### Films with (001) faces that contain silicon compared by ionisation energy and minimum direct gap

What this table holds is the ionisation energy and minimum direct gap of 7 films with (001) faces that contain silicon. None of it is measured: every value comes from LDA calculations run in CP2K 2026.2.

| crystal | crystal structure | film | ionisation energy (eV) | minimum direct gap (eV) |
|---|---|---|---|---|
| SiGe(001) | Pmma | 16.5 Å, H-capped | 4.37 | 0.76 |
| ZrSiO4(001) | – | 8 Å, O at the surface | 7.72 | 4.07 |
| Zr3Si3S4O8(001) | – | 8 Å, S at the surface | 6.10 | 1.60 |
| SiGeO4(001) | P2_1/c | 9.3 Å | 7.46 | 2.56 |
| Si(001) | diamond | 10.9 Å, H-capped | 5.06 | 1.13 |
| Zr3Si3Se4O8(001) | – | 8 Å, Se at the surface | 4.86 | 0.71 |
| MgSiO3(001) | Pnma | 7.1 Å | 7.11 | 3.44 |

If you run down the column, ZrSiO4(001) has the largest minimum direct gap at 4.07 eV, and Zr3Si3Se4O8(001) has the smallest at 0.71 eV. There is a tendency here: where the minimum direct gap is larger, the ionisation energy is usually higher too. An exception is SiGe(001): its minimum direct gap is larger than that of Zr3Si3Se4O8(001) (0.76 eV against 0.71 eV), yet its ionisation energy is lower (4.37 eV against 4.86 eV).